## Crystals of three elements: minimum direct gaps

For 14 crystals of three elements, the minimum direct gaps given here were calculated with HSE06@PBE, using GPAW. All structures used here were previously relaxed with r2SCAN+D3(BJ). Unlike the other columns, the mean atomic mass is obtained from the formula alone and not from the calculations.

| crystal | minimum direct gap (eV) | mean atomic mass (u) |
|---|---|---|
| Mg2H2O3 (P-3m1) | 6.003 | 14.09 |
| ZrHfCl8 (P2) | 5.232 | 55.33 |
| GaN5O14 (I-4) | 3.954 | 18.19 |
| CdGeBr6 (R3) | 2.498 | 83.06 |
| SbSCl (Pnma) | 2.457 | 63.09 |
| ZnSn3O4 (Pmm2) | 2.286 | 60.69 |
| ZrHf4Se10 (P-3m1) | 2.153 | 106.33 |
| B2PN (Cmm2) | 1.929 | 16.65 |
| Sn2SeS3 (P3m1) | 1.874 | 68.76 |
| Bi2TeS2 (I4_1md) | 1.841 | 121.94 |
| SnSeS (P6_3mc) | 1.747 | 76.58 |
| AlGaTe2 (P3m1) | 1.719 | 87.98 |
| W2SeS3 (P-3m1) | 1.532 | 90.47 |
| Ga3InTe4 (P3m1) | 1.023 | 104.30 |

For most pairs of crystals in the table, the one with the higher mean atomic mass has the smaller minimum direct gap. An exception is CdGeBr6 compared with B2PN: its mean atomic mass is higher, 83.06 u against 16.65 u, yet its minimum direct gap, 2.498 eV, is larger than the 1.929 eV of B2PN. Averaged over the 3 crystals that contain oxygen, the minimum direct gap is 4.081 eV. For the others it is 2.182 eV. Of all entries, the minimum direct gap is largest for Mg2H2O3 and smallest for Ga3InTe4, the values being 6.003 eV and 1.023 eV respectively.